Computed formation energy and band gap of crystals that contain oxygen

This table holds 7 crystals that contain oxygen. Its columns give the formation energy and band gap. All values came from PBEsol calculations in VASP. Band gaps from PBEsol are usually smaller than measured ones.

| crystal | formation energy (eV/atom) | band gap (eV) |
|---|---|---|
| TaAsO (C2/m) | −1.17 | 0.00 |
| Ba3ZrNb2O9 (Cmmm) | −3.14 | 0.00 |
| TiCoO3 (R-3) | −2.17 | 0.00 |
| Mg2N2O7 (C2/m) | −0.98 | 0.30 |
| Mg2CdHg3O6 (C2/m) | −1.30 | 1.36 |
| Sr3TiMoO8 (R3m) | −2.86 | 2.67 |
| TiO2 (P3_221) | −3.04 | 3.39 |

No clear pattern connected band gap with formation energy among these crystals. The highest formation energy belonged to Mg2N2O7. It came to −0.98 eV/atom. The lowest belonged to Ba3ZrNb2O9, at −3.14 eV/atom. The mean formation energy was −2.69 eV/atom for the 3 crystals that contain titanium. It was −1.65 eV/atom for all other crystals.